### Calculated effective electron mass and band gap of crystals of space group R-3

Calculated effective electron mass and band gap (method PBEsol, code VASP) are tabulated for 7 crystals of space group R-3. The crystal structures had been relaxed beforehand with PBE.

```
crystal,electron mass (mₑ),band gap (eV)
ScInO3,0.420,2.991
Li2TaNbO6,0.601,2.742
Lu4Ti3O12,1.419,2.615
La2ZrPbO6,2.222,2.529
La2SnPbO6,1.055,2.492
Li2NbVO6,0.559,1.269
NbBiH2O6,0.860,0.820
```

La2ZrPbO6 marks the upper end of the effective electron mass range with 2.222 mₑ, and ScInO3 the lower end with 0.420 mₑ. Sorting by band gap leaves the effective electron mass without a recognizable pattern.

Of the entries, 3 contain niobium. Their mean effective electron mass is 0.673 mₑ, compared with 1.279 mₑ for the remainder. La2ZrPbO6 and La2SnPbO6 have nearly the same band gap (2.529 eV and 2.492 eV) but clearly different effective electron masses (2.222 mₑ and 1.055 mₑ).